Calculated mean nearest-neighbour distance and density for crystals that contain boron

For 10 crystals that contain boron I have put together the mean nearest-neighbour distance and density below. None of these numbers are measured. They come from PBEsol calculations run in the unnamed code. The mean atomic mass column did not need any calculation, since it comes straight from the chemical formula.

```
crystal,structure,mean atomic mass (u),mean nearest-neighbour distance (Å),density (g/cm³)
HfNbB2,R-3m,73,2.32,9.5
Nb5B6,Cmmm,48,2.09,7.5
Ni2BC,P2_1/m,35,1.81,7.3
WMoB8,Pmmn,37,1.86,7.2
V4In2BO,P-3m1,58,2.25,7.1
CrB,I4_1/amd,31,1.95,6.4
GaAg2BTe3Se,P1,95,2.34,6.2
Sc2GaB3Sb6,P3m1,77,2.41,5.7
InBP2,P-3m1,47,2.35,4.8
ScBN2,Pmc2_1,21,1.71,3.7
```

The mean nearest-neighbour distance ranges from 1.71 Å for ScBN2 up to 2.41 Å for Sc2GaB3Sb6. There is a tendency for a higher mean atomic mass to go with a larger mean nearest-neighbour distance. It is a tendency, not a strict rule. The tendency does not hold for HfNbB2 and InBP2. Although HfNbB2 has a higher mean atomic mass (73 u against 47 u), its mean nearest-neighbour distance (2.32 Å) is smaller than that of InBP2 (2.35 Å).